This brief covers 8 crystals of space group P4mm that contain palladium. Their lattice parameter a, density and net spin moment per atom were calculated with PBEsol, run in Quantum ESPRESSO.

```
crystal     a (Å)  density (g/cm³)  net moment per atom (μB)
ZnCo3PdPt3  2.693             14.8                     0.867
Ni3Pd2Pt3   3.799             15.2                     0.451
ZnCo3Au3Pd  2.747             14.1                     0.704
Co3Pd3Sb2   3.846             10.9                     0.201
Fe2Co3Pd3   3.711             10.2                     1.473
MnFeNiPd    2.680              9.2                     1.876
MnNi9PdPt   3.566             10.8                     0.821
Ni3PdPt4    3.800             16.6                     0.437
```

The largest net spin moment per atom belongs to MnFeNiPd and the smallest net spin moment per atom to Co3Pd3Sb2. As a tendency, a larger net spin moment per atom goes with a smaller lattice parameter a. Compare Fe2Co3Pd3 with ZnCo3Au3Pd: the net spin moment per atom is 1.473 μB against 0.704 μB, so larger for Fe2Co3Pd3, while the lattice parameter a of Fe2Co3Pd3 is larger, 3.711 Å against 2.747 Å.

Not all of these crystals need be makeable, as calculations of this kind do not show that, and some exist only on paper.